# A table of formation energy and minimum direct gap for crystals that contain nitrogen

Using GPAW 26.7.0 at the r2SCAN level, the formation energy and minimum direct gap were worked out for 11 crystals that contain nitrogen, as the table shows. The mean atomic mass in the table was not a result of the calculations. It followed directly from the chemical formula.

| crystal | formation energy (eV/atom) | minimum direct gap (eV) | mean atomic mass (u) |
|---|---|---|---|
| HfSn5N8 (I-4) | -0.0901 | 0.78 | 63.1 |
| B3AsN2 (Imm2) | -0.2761 | 0.35 | 22.6 |
| Li7Cu2N3 (R-3m) | -0.3669 | 0.81 | 18.1 |
| Al2InAs2N (Imm2) | -0.4255 | 0.16 | 55.4 |
| TaAgN2 (R-3m) | -0.6119 | 1.46 | 79.2 |
| ScAlBiN3 (P3m1) | -0.6684 | 1.70 | 53.8 |
| TiAlCN (P3m1) | -0.9499 | 0.96 | 25.2 |
| Sc2Al3InN6 (Amm2) | -1.2463 | 2.20 | 30.8 |
| Sc4AlInN6 (C2/m) | -1.6022 | 2.08 | 33.8 |
| Sc5AlInN7 (Cm) | -1.6862 | 1.52 | 33.2 |
| YSc5N6 (P-3m1) | -2.1262 | 1.21 | 33.1 |

No crystal in the table exceeded the formation energy of HfSn5N8, which came to -0.0901 eV/atom, and none fell below the -2.1262 eV/atom of YSc5N6. Broadly, the crystals with the higher formation energies were those with the smaller minimum direct gaps. One exception was ScAlBiN3 compared with YSc5N6. Its formation energy was higher, at -0.6684 eV/atom versus -2.1262 eV/atom, but its minimum direct gap, at 1.70 eV, was larger than the 1.21 eV of YSc5N6. The 5 crystals that contain scandium had a mean formation energy of -1.4659 eV/atom, the rest one of -0.4534 eV/atom.